### Point defects in crystals that contain germanium: maximum shift of a host atom, gap between filled and empty levels and outward shift of the neighbours

The table covers 10 point defects in crystals that contain germanium. Each row gives maximum shift of a host atom, gap between filled and empty levels and outward shift of the neighbours as calculated with LDA, using GPAW 26.7.0.

```
crystal,crystal structure,defect,max. shift of a host atom (Å),gap between filled and empty levels (eV),mean outward shift of neighbours (Å)
SiGe,zinc blende,"Ge-on-Si antisite, cell of 32 atoms",0.037,0.44,0.037
SiGe4,C2/m,"Si-on-Ge antisite (site 2 of 4), cell of 30 atoms",0.039,0.41,-0.038
Si4Ge5Sn,Cm,"Si-on-Ge antisite (site 4 of 5), cell of 30 atoms",0.037,0.28,-0.036
Si2GeSn,P-4m2,"Si-on-Sn antisite, cell of 32 atoms",0.168,0.16,-0.168
SiGe2Sn,Cm,"Ge-on-Si antisite (site 1 of 3), cell of 24 atoms",0.043,0.02,0.037
Si5Ge4Sn3,P3m1,"Si vacancy (site 2 of 5), cell of 35 atoms",1.995,0.00,-0.475
Si5Ge3,Cm,"Ge vacancy (next to 1 Ge and 3 Si), cell of 31 atoms",0.630,0.00,-0.270
Si2GeN4,Pm,"N vacancy (site 4 of 8), cell of 27 atoms",0.152,0.00,-0.071
Si11Ge,P3m1,"Ge vacancy, cell of 47 atoms",0.411,0.00,-0.337
Ti2Pt2SiGe,P-4m2,"Pt-on-Ge antisite, cell of 24 atoms",0.113,0.00,0.110
```

On the whole, the maximum shift of a host atom falls as the gap between filled and empty levels rises: where the gap between filled and empty levels is larger, the maximum shift of a host atom tends to be smaller. Compare the Si-on-Sn antisite in Si2GeSn with the Pt-on-Ge antisite in Ti2Pt2SiGe. The gap between filled and empty levels is 0.16 eV for the Si-on-Sn antisite in Si2GeSn and 0.00 eV for the Pt-on-Ge antisite in Ti2Pt2SiGe. The maximum shift of a host atom is 0.168 Å and 0.113 Å. So the Si-on-Sn antisite in Si2GeSn has the larger gap between filled and empty levels and yet the larger maximum shift of a host atom.